**Films with (010) faces compared by mean nearest-neighbour distance, surface energy and electron affinity**

With LDA in GPAW, we calculate the mean nearest-neighbour distance, surface energy and electron affinity of 11 films with (010) faces and list them below.

\begin{tabular}{lrrrrr}
\hline
crystal & crystal structure & film & mean nearest-neighbour distance (Å) & surface energy (J/m²) & electron affinity (eV) \\
\hline
Ge2SiN4(010) & P2\_1/m & 7.5 Å & 1.738 & 2.596 & 5.181 \\
V2Mn2O7(010) & C2/m & 8.5 Å & 1.757 & 0.911 & 4.925 \\
Zn3SeS2(010) & Cc & 11.4 Å & 2.276 & 0.588 & 3.898 \\
Pt3Se4S2(010) & Cm & 3.7 Å & 2.284 & 0.819 & 4.685 \\
Ga3AlAs4(010) & Cm & 5.9 Å & 2.420 & 0.780 & 4.750 \\
Ga2InAs3(010) & Imm2 & 12.2 Å & 2.453 & 0.764 & 4.433 \\
GeSnS2(010) & Cm & 7.7 Å & 2.475 & 0.339 & 4.089 \\
In3As2P(010) & Imm2 & 12.7 Å & 2.542 & 0.651 & 4.383 \\
Ge5Te4S(010) & Cm & 4.1 Å & 2.630 & 0.369 & 4.249 \\
BaSnS2(010) & P2\_1/c & 17.8 Å & 2.664 & 0.293 & 2.203 \\
Bi3SbTe5Se(010) & Cm & 4.3 Å & 2.756 & 0.381 & 3.844 \\
\hline
\end{tabular}

Where the mean nearest-neighbour distance is larger, the surface energy tends to be lower. Ga3AlAs4(010) and Zn3SeS2(010) break the tendency. The mean nearest-neighbour distance is larger for Ga3AlAs4(010) (2.420 Å, against 2.276 Å), while the surface energy is higher for Ga3AlAs4(010) (0.780 J/m², against 0.588 J/m²). The trend fails for Bi3SbTe5Se(010) and GeSnS2(010) too. Here Bi3SbTe5Se(010) carries the larger mean nearest-neighbour distance (2.756 Å against 2.475 Å), while the surface energy of Bi3SbTe5Se(010), 0.381 J/m², is higher than the 0.339 J/m² of GeSnS2(010). The mean nearest-neighbour distance is largest for Bi3SbTe5Se(010) and smallest for Ge2SiN4(010): 2.756 Å against 1.738 Å.